Below are the mean nearest-neighbour distance, work function, surface energy and density of states near the Fermi level for 9 films that contain gold. I computed every value with PBEsol in the unnamed plane-wave code.

```
crystal          crystal structure    film  mean nearest-neighbour distance (Å)  work function (eV)  surface energy (J/m²)  DOS within 0.2 eV of the Fermi level (states/eV per atom)
Cu3Au(111)              Cu3Au type  12.9 Å                               2.5896                 5.0                   1.42                                                        0.3
AuPd2Te6(11-20)              P-31m  14.2 Å                               2.6608                 4.7                   0.46                                                        0.4
AuSn2Sb2(001)                 C2/c  13.0 Å                               2.7698                 4.2                   0.46                                                        0.4
Tl2Au(101)                  I4/mcm   8.9 Å                               2.8819                 3.8                   0.44                                                        0.4
LaCuAuGe2(100)               I-4m2  10.7 Å                               2.6271                 4.0                   1.30                                                        0.4
CuAuSn2(11-20)                P312  11.0 Å                               2.6354                 4.4                   0.82                                                        0.4
AuSn2(111)                fluorite   7.7 Å                               2.8462                 4.0                   0.45                                                        0.4
Cu3AuSn4(010)                 C2/m   8.4 Å                               2.5837                 4.6                   0.95                                                        0.5
AuPt(11-20)                WC type   6.9 Å                               2.6519                 5.2                   1.70                                                        0.7
```

The surface energy of AuPt(11-20), 1.70 J/m², is the highest surface energy here, while that of Tl2Au(101), 0.44 J/m², is the lowest surface energy. I see a tendency for the mean nearest-neighbour distance to be smaller where the surface energy is higher. AuPt(11-20) and Cu3AuSn4(010) do not fit the trend: surface energy 1.70 J/m² against 0.95 J/m², yet mean nearest-neighbour distance 2.6519 Å against 2.5837 Å, so the mean nearest-neighbour distance of AuPt(11-20) is larger. Mean surface energy: 1.12 J/m² over the 4 crystals that contain copper, 0.70 J/m² over all others.